The table lists band gaps for 7 crystals that contain lithium, calculated at the HSE06@PBE level with GPAW. Before these calculations, all structures had been relaxed with PBEsol. Mean atomic masses are taken from the formulas, not from the calculations.

| crystal | structure | band gap (eV) | mean atomic mass (u) |
|---|---|---|---|
| LiMgN | P4_2/mmc | 3.293 | 15 |
| Li2PtF6 | P4_2/mnm | 4.717 | 36 |
| NaLiSe | P4/nmm | 3.429 | 36 |
| NaLi2Bi | Heusler | 0.849 | 61 |
| NaLiY2Se4 | C2/m | 2.638 | 65 |
| NaLiBi2Se4 | P4mm | 0.462 | 95 |
| Li2SnPbI6 | P4/mmm | 0.921 | 110 |

The band gap of Li2PtF6, 4.717 eV, is the largest band gap listed, while that of NaLiBi2Se4, 0.462 eV, is the smallest band gap. In general, the mean atomic mass is lower where the band gap is larger. The tendency does not hold for Li2PtF6 and LiMgN. With a larger band gap (4.717 eV against 3.293 eV), Li2PtF6 still has a higher mean atomic mass (36 u against 15 u).